Calculation of density of states near the Fermi level and work function for films with (11-20) faces

For 8 films with (11-20) faces, the density of states near the Fermi level and work function were calculated with PBE+D3 using GPAW, and the values are given below. Relaxation of the crystal structures was carried out earlier with PBEsol.

| crystal | crystal structure | film | DOS within 0.2 eV of the Fermi level (states/eV per atom) | work function (eV) |
|---|---|---|---|---|
| ZnGeAsP(11-20) | R3m | 5.9 Å | 0.284 | 5.12 |
| In2AgAuO4(11-20) | P-6m2 | 8.2 Å | 0.092 | 4.50 |
| GePb2C(11-20) | R3m | 6.1 Å | 0.325 | 3.32 |
| SrAl2Si2(11-20) | P-3m1 | 6.3 Å | 0.251 | 3.80 |
| BiSb3(11-20) | R3m | 4.4 Å | 0.243 | 4.08 |
| TlAuP2(11-20) | R3m | 6.1 Å | 0.354 | 4.67 |
| Cd2SnTeSe2(11-20) | P-3m1 | 6.3 Å | 0.391 | 4.46 |
| SnGeSiC(11-20) | P3m1 | 5.6 Å | 0.341 | 4.81 |

The highest density of states near the Fermi level in the table is found for Cd2SnTeSe2(11-20) (0.391 states/eV per atom), the lowest for In2AgAuO4(11-20) (0.092 states/eV per atom). Across these crystals, the work function gives no clear indication of the density of states near the Fermi level. The work function is nearly the same for In2AgAuO4(11-20) (4.50 eV) and Cd2SnTeSe2(11-20) (4.46 eV), but the density of states near the Fermi level differs clearly: 0.092 states/eV per atom against 0.391 states/eV per atom.